### How crystals that contain nitrogen compare in minimum direct gap, density and mean nearest-neighbour distance

Each of the 14 crystals that contain nitrogen in this table has its minimum direct gap, density and mean nearest-neighbour distance from a PBE+D3(BJ) calculation run in VASP.

<table>
<tr><th>crystal</th><th>structure</th><th>minimum direct gap (eV)</th><th>density (g/cm³)</th><th>mean nearest-neighbour distance (Å)</th></tr>
<tr><td>LiH2N</td><td>P-42_1m</td><td>4.0</td><td>1.368</td><td>1.29</td></tr>
<tr><td>NaH2N</td><td>P4_2/ncm</td><td>2.6</td><td>1.759</td><td>1.39</td></tr>
<tr><td>InB5N6</td><td>R32</td><td>3.2</td><td>3.474</td><td>1.52</td></tr>
<tr><td>AlB2N3</td><td>Cm</td><td>2.3</td><td>2.696</td><td>1.55</td></tr>
<tr><td>AlB2N3</td><td>P6_3/mmc</td><td>2.4</td><td>2.232</td><td>1.59</td></tr>
<tr><td>ScAl2B3N6</td><td>Amm2</td><td>1.9</td><td>3.212</td><td>1.62</td></tr>
<tr><td>AlB5Sb3N3</td><td>C2</td><td>0.8</td><td>3.689</td><td>1.69</td></tr>
<tr><td>In2B4P3N3</td><td>Amm2</td><td>0.6</td><td>3.731</td><td>1.70</td></tr>
<tr><td>Al2InBN4</td><td>Amm2</td><td>0.2</td><td>3.451</td><td>1.72</td></tr>
<tr><td>Al2GaInN4</td><td>Pmm2</td><td>0.8</td><td>4.801</td><td>1.86</td></tr>
<tr><td>BaSiN2</td><td>R3m</td><td>1.1</td><td>5.107</td><td>1.93</td></tr>
<tr><td>Ga4N3Cl3</td><td>Cm</td><td>2.1</td><td>3.669</td><td>1.97</td></tr>
<tr><td>Ti2BrN2F</td><td>Pmm2</td><td>0.6</td><td>4.158</td><td>2.10</td></tr>
<tr><td>LuAgNF</td><td>R3m</td><td>0.9</td><td>8.771</td><td>2.29</td></tr>
</table>

In most rows, mean nearest-neighbour distance and density move together: a larger mean nearest-neighbour distance usually comes with a higher density. One pair that goes against it is AlB2N3 (P6_3/mmc) and InB5N6. Although AlB2N3 (P6_3/mmc) has the larger mean nearest-neighbour distance, 1.59 Å compared with 1.52 Å, its density of 2.232 g/cm³ is lower than the 3.474 g/cm³ of InB5N6. Al2InBN4 and AlB5Sb3N3 also go against the trend: Al2InBN4 has the larger mean nearest-neighbour distance, 1.72 Å against 1.69 Å, yet its density is lower than that of AlB5Sb3N3, 3.451 g/cm³ against 3.689 g/cm³. No other crystal in the table reaches the density of LuAgNF, 8.771 g/cm³, and none falls below that of LiH2N, 1.368 g/cm³.